Table of crystals of four elements: bulk modulus and shear modulus

Below, the bulk modulus and shear modulus of 10 crystals of four elements are shown. These values were obtained from MACE-MPA-0+D3(BJ) calculations in MACE. The mean atomic mass is fixed by the formula. It is not obtained from the calculations.

| crystal | structure | mean atomic mass (u) | bulk modulus (GPa) | shear modulus (GPa) |
|---|---|---|---|---|
| SiGeSn2O8 | Cmm2 | 38.84 | 213.4 | 119.20 |
| WMoSeS3 | P3m1 | 75.82 | 66.0 | 39.48 |
| Li3Al2GaS6 | C2 | 28.07 | 27.0 | 18.43 |
| Ga2In2TeSe3 | P3m1 | 91.70 | 28.3 | 15.95 |
| ZnCd4TeSe4 | R3m | 95.85 | 44.7 | 12.29 |
| Si2SnCO8 | Imm2 | 26.24 | 126.5 | 32.30 |
| In3Sb3SeS8 | Cm | 69.68 | 40.9 | 20.06 |
| TiSi8SnC10 | Pm | 25.57 | 201.3 | 122.90 |
| ZrHf4Ti3S16 | P-3m1 | 60.91 | 39.7 | 24.72 |
| Y7ScIn4N12 | I4/mmm | 53.94 | 158.1 | 105.98 |

In most cases, a higher shear modulus goes with a higher bulk modulus. Exceptions may occur. One exception is Li3Al2GaS6 compared with ZnCd4TeSe4: Li3Al2GaS6 has the higher shear modulus of the two (18.43 GPa against 12.29 GPa), yet its bulk modulus is lower (27.0 GPa against 44.7 GPa). At the top of the range in shear modulus stands TiSi8SnC10, with 122.90 GPa. At the bottom stands ZnCd4TeSe4, with 12.29 GPa.